For 8 crystals that contain carbon, the minimum direct gaps were calculated with rSCAN using GPAW 26.7.0, and the results are gathered in the following table. Before these calculations were carried out, the crystal structures had been relaxed with a different method, r2SCAN. Whereas the other quantities were calculated, the mean atomic mass is obtained directly from the formula of each crystal.

```
crystal	minimum direct gap (eV)	mean atomic mass (u)
SnC (zinc blende)	1.003	65.4
SnC (wurtzite)	1.193	65.4
TiSiC2 (P3m1)	1.668	25.0
CaC2 (I4/mmm)	2.705	21.4
Al2CO (I-42d)	2.765	20.5
Mg2C3 (Pnnm)	2.981	16.9
SiC5 (P3m1)	3.673	14.7
SiC (P6_3mc)	3.804	20.0
```

As a rough tendency, rather than a strict rule, the mean atomic mass is lower for those crystals whose minimum direct gap is larger. An exception can be seen in SiC compared with Mg2C3, since SiC has a larger minimum direct gap (3.804 eV as opposed to 2.981 eV) but a higher mean atomic mass (20.0 u as opposed to 16.9 u). Of all the crystals listed, SiC shows the largest minimum direct gap (3.804 eV), while the smallest minimum direct gap belongs to SnC (zinc blende) (1.003 eV). Taken as a group, the 3 crystals that contain silicon show a mean minimum direct gap of 3.048 eV, compared with 2.129 eV for the others.